This table covers density of states near the Fermi level and density for 9 crystals of space group Cmmm. The numbers come from calculations. They were run in GPAW 26.7.0 with PBEsol. The mean atomic mass comes straight from the chemical formula. It is not part of the calculations.

| crystal | DOS within 0.2 eV of the Fermi level (states/eV per atom) | mean atomic mass (u) | density (g/cm³) |
|---|---|---|---|
| Co2NiRu | 1.396 | 69 | 10.26 |
| RhWS2O2 | 0.524 | 64 | 7.50 |
| Cr2AlB2 | 0.473 | 31 | 5.46 |
| HfMoS4 | 0.723 | 67 | 5.56 |
| TiWO4 | 0.590 | 49 | 7.61 |
| YRhRu2Si2 | 0.661 | 75 | 7.90 |
| NaMnH4 | 0.202 | 14 | 2.32 |
| Mn2NiPt | 0.646 | 91 | 11.33 |
| NbCrSe4 | 0.545 | 77 | 5.97 |

The top value of the density belongs to Mn2NiPt: 11.33 g/cm³. The bottom value belongs to NaMnH4: 2.32 g/cm³. A higher density mostly goes with a higher mean atomic mass. The link is not strict. Not every pair fits. Co2NiRu has the higher density, 10.26 g/cm³ compared with 5.97 g/cm³ for NbCrSe4. Its mean atomic mass, 69 u, is lower than the 77 u of NbCrSe4. NbCrSe4 has the heavier atoms. Yet it is the less dense of the two. The reason is volume. Each atom of NbCrSe4 takes up 21.3 Å³, against 11.2 Å³ for Co2NiRu. Density is mean atomic mass over volume per atom. The extra volume more than makes up for the extra mass. The density of Cr2AlB2 is 5.46 g/cm³. The density of HfMoS4 is 5.56 g/cm³, nearly the same. The mean atomic mass is 31 u for Cr2AlB2 and 67 u for HfMoS4.